Table of elastic constant C11, longitudinal speed of sound, elastic constant C44 and lattice parameter a for crystals of the CsCl type

The table below lists the elastic constant C11, longitudinal speed of sound, elastic constant C44 and lattice parameter a of 15 crystals of the CsCl type. All values were calculated with MACE-MPA-0 in MACE 0.3.16.

```
crystal  C11 (GPa)  longitudinal speed of sound (km/s)  C44 (GPa)   a (Å)
TiMo         169.4                                 4.3       4.75  3.1660
SrHg          45.6                                 2.6      18.30  4.0325
LaZn          61.2                                 3.4      30.89  3.7634
YAu          126.5                                 3.5      33.04  3.6089
LaMg          54.1                                 4.0      35.31  3.9646
CoGe         214.9                                 4.9      36.23  2.8791
ZrRh         190.8                                 4.7      37.71  3.3038
LuMg          61.7                                 3.5      38.26  3.7329
LuHg          97.1                                 2.9      39.72  3.6467
LuAu         158.4                                 3.3      43.84  3.5316
InRh         172.8                                 4.4      75.25  3.2380
HfRu         344.6                                 4.8      75.45  3.2441
AlPd         170.8                                 5.2      76.79  3.0619
GaCo         241.3                                 5.6     104.90  2.8818
HfOs         386.0                                 4.7     117.72  3.2544
```

At 5.6 km/s, the longitudinal speed of sound of GaCo is the highest in the table. At the other end stands SrHg, with 2.6 km/s. Crystals with a larger lattice parameter a tend to have a lower longitudinal speed of sound.

Compare LaMg with LuAu. The lattice parameter a is 3.9646 Å for LaMg and 3.5316 Å for LuAu. The longitudinal speed of sound, however, is 4.0 km/s for LaMg and 3.3 km/s for LuAu, so it is higher for LaMg. The comparison of ZrRh and TiMo likewise runs against the tendency. ZrRh has a lattice parameter a of 3.3038 Å, which is larger than the 3.1660 Å of TiMo. Its longitudinal speed of sound of 4.7 km/s is nevertheless higher than the 4.3 km/s of TiMo.